# Calculated density and volume per atom for crystals of two elements

We calculated density and volume per atom for 13 crystals of two elements with PBE, running VASP 6.6.1. The values follow. Mean atomic mass needs no calculation and is derived from the formula.

```
crystal  structure  density (g/cm³)  volume per atom (Å³)  mean atomic mass (u)
Y4Os         Im-3m              5.9                  30.6                 109.2
LiCl      P4_2/mbc              1.6                  22.2                  21.2
Cs3Ir     P6_3/mmc              4.6                  53.1                 147.7
RbGe2     P4_2/nmc              4.3                  30.0                  76.9
SiB3        P6/mmm              2.9                   8.6                  15.1
Li2H        Cmc2_1              0.7                  11.3                   5.0
Si4C        P4/mmm              2.4                  17.4                  24.9
Mg2B3        P-3m1              2.2                  12.5                  16.2
BiTe          P6mm              8.6                  32.5                 168.3
RhOs     CsCl type             16.7                  14.6                 146.6
CdS           Immm              5.8                  20.9                  72.2
Mg5Se2          P1              2.8                  23.8                  39.9
WC3       P6_3/mmc              9.8                   9.3                  55.0
```

Of all entries, Cs3Ir has the largest volume per atom (53.1 Å³) and SiB3 the smallest (8.6 Å³). Crystals with a larger volume per atom mostly have a higher mean atomic mass as well. The tendency fails for Mg5Se2 and RhOs: volume per atom 23.8 Å³ against 14.6 Å³, mean atomic mass 39.9 u against 146.6 u. The crystal with the larger volume per atom, Mg5Se2, has the lower mean atomic mass.